Computed basal-plane product of resistivity and mean free path, c-axis Drude plasma energy, density and density of states near the Fermi level for elemental crystals

For 8 elemental crystals, the basal-plane product of resistivity and mean free path, c-axis Drude plasma energy, density and density of states near the Fermi level were calculated with PW91 in VASP. The results are given in the following table.

```
crystal	structure	basal-plane product of resistivity and mean free path (×10⁻¹⁶ Ω m²)	c-axis Drude plasma energy (eV)	density (g/cm³)	DOS within 0.2 eV of the Fermi level (states/eV per atom)
Al	I4_1/amd	5.16	13.12	2.324	0.502
Si	I4_1/amd	6.39	10.62	3.017	0.358
Sn	I4_1/amd	7.94	8.19	6.933	0.501
Sc	hcp	13.91	4.95	3.054	1.989
Be	hcp	17.24	4.80	1.891	0.056
Hf	hcp	15.22	4.29	13.226	0.809
Zr	hcp	15.92	4.27	6.490	1.030
Ti	hcp	12.66	3.92	4.614	1.105
```

The highest c-axis Drude plasma energy in the table belongs to Al (13.12 eV). The lowest belongs to Ti (3.92 eV). The data indicate that c-axis Drude plasma energy and basal-plane product of resistivity and mean free path tend to move in opposite directions. A higher c-axis Drude plasma energy is mostly accompanied by a smaller basal-plane product of resistivity and mean free path. The tendency is not followed by Be and Ti. Here Be has the higher c-axis Drude plasma energy, 4.80 eV compared with 3.92 eV, while its basal-plane product of resistivity and mean free path of 17.24 ×10⁻¹⁶ Ω m² is larger than the value of 12.66 ×10⁻¹⁶ Ω m² for Ti.